Listed here are 8 crystals that contain germanium together with their shear modulus, transverse speed of sound, band gap and Poisson's ratio. The values were computed with WC in SIESTA.

| crystal | structure | shear modulus (GPa) | transverse speed of sound (km/s) | band gap (eV) | Poisson's ratio |
|---|---|---|---|---|---|
| SiGe | zinc blende | 58 | 3.871 | 0.57 | 0.2149 |
| Mg2Ge | antifluorite | 46 | 3.853 | 0.46 | 0.1750 |
| Si7Ge | P-43m | 59 | 4.669 | 0.30 | 0.2267 |
| Mg4SiGe | P4/mmm | 47 | 4.317 | 0.25 | 0.1778 |
| Mg8Si3Ge | Pm-3m | 48 | 4.608 | 0.21 | 0.1778 |
| Zn2Ge | antifluorite | 18 | 1.653 | 0.00 | 0.3878 |
| GeSn | P3m1 | 26 | 2.173 | 0.00 | 0.2863 |
| GeSn | P-3m1 | 22 | 2.018 | 0.00 | 0.3050 |

In general, the shear modulus is higher where the band gap is larger. Mg2Ge and Mg8Si3Ge do not follow the tendency. The band gap is 0.46 eV for Mg2Ge and 0.21 eV for Mg8Si3Ge, so larger for Mg2Ge, while the shear modulus of Mg2Ge (46 GPa) is lower than that of Mg8Si3Ge (48 GPa). Band gaps calculated with WC are usually smaller than measured ones.